I calculated the band gap, surface energy and electron affinity of 11 films with (11-20) faces with PBE. The program used was Quantum ESPRESSO 7.5. The results are collected in the table.

| crystal | crystal structure | film | band gap (eV) | surface energy (J/m²) | electron affinity (eV) |
|---|---|---|---|---|---|
| Zn3TeSeS(11-20) | P3m1 | 4.1 Å | 2.52 | 0.17 | 3.253 |
| BePdF6(11-20) | R-3 | 4.8 Å | 0.68 | 0.48 | 8.704 |
| AlGa2InAs4(11-20) | R3m | 4.1 Å | 1.69 | 0.42 | 3.609 |
| ZnCdSe2(11-20) | P3m1 | 8.4 Å | 1.71 | 0.20 | 4.117 |
| Al2Ga2AsP3(11-20) | R3m | 5.9 Å | 0.49 | 0.81 | 4.981 |
| BaCd2Sb2(11-20) | P-3m1 | 9.7 Å | 0.66 | 0.39 | 3.143 |
| Al3GaAs3P(11-20) | R3m | 8.0 Å | 1.18 | 0.70 | 4.170 |
| YSc2AlN4(11-20) | R3m | 6.4 Å | 1.33 | 1.93 | 2.157 |
| Zn4CdTeS4(11-20) | R3m | 6.0 Å | 1.90 | 0.29 | 3.783 |
| CsRbH2(11-20) | R-3m | 6.6 Å | 1.81 | 0.23 | 1.147 |
| AlGa2N3(11-20) | P3m1 | 8.0 Å | 1.61 | 1.88 | 3.967 |

When the band gap is larger, the surface energy is usually lower. Comparing AlGa2N3(11-20) and BaCd2Sb2(11-20) shows an exception. The band gap is larger for AlGa2N3(11-20) (1.61 eV) than for BaCd2Sb2(11-20) (0.66 eV). The surface energy, however, is higher for AlGa2N3(11-20) (1.88 J/m²) than for BaCd2Sb2(11-20) (0.39 J/m²). A mean surface energy of 1.15 J/m² is found for the 5 crystals that contain aluminium. The remaining crystals give a mean of 0.29 J/m². The table spans values of the surface energy from 0.17 J/m² to 1.93 J/m². The top value is found for YSc2AlN4(11-20). The bottom value is found for Zn3TeSeS(11-20).